### Calculated density and volume per atom of crystals that contain thallium

Consider the following 7 crystals that contain thallium. Their density and volume per atom were calculated using VASP 6.6.1 at the PBEsol level, and the results are given in the table. The mean atomic mass column is obtained from the formula alone, not from the computed results.

\begin{tabular}{lrrrr}
\hline
crystal & structure & mean atomic mass (u) & density (g/cm³) & volume per atom (Å³) \\
\hline
Tl2NiPbTe4 & I-42m & 148 & 8.7 & 28.381 \\
Tl2Bi2Te3Se & Cm & 161 & 8.2 & 32.435 \\
ScTlTe2 & P4/mmm & 126 & 7.9 & 26.348 \\
TlCuSe2 & P-4m2 & 106 & 7.0 & 25.206 \\
NaTlO & P4/nmm & 81 & 6.7 & 20.027 \\
HfTlCu3Se4 & P-43m & 99 & 6.5 & 25.419 \\
Al2Tl2SbAsP2 & Pm & 90 & 5.7 & 26.179 \\
\hline
\end{tabular}

As a general tendency, where the mean atomic mass is higher, the volume per atom is larger too. This does not hold for every pair. Although the mean atomic mass of TlCuSe2 (106 u) is higher than that of Al2Tl2SbAsP2 (90 u), the volume per atom of TlCuSe2 is smaller: 25.206 Å³ against 26.179 Å³. At one end of the range of volumes per atom stands Tl2Bi2Te3Se, with 32.435 Å³. At the other end is NaTlO, with 20.027 Å³.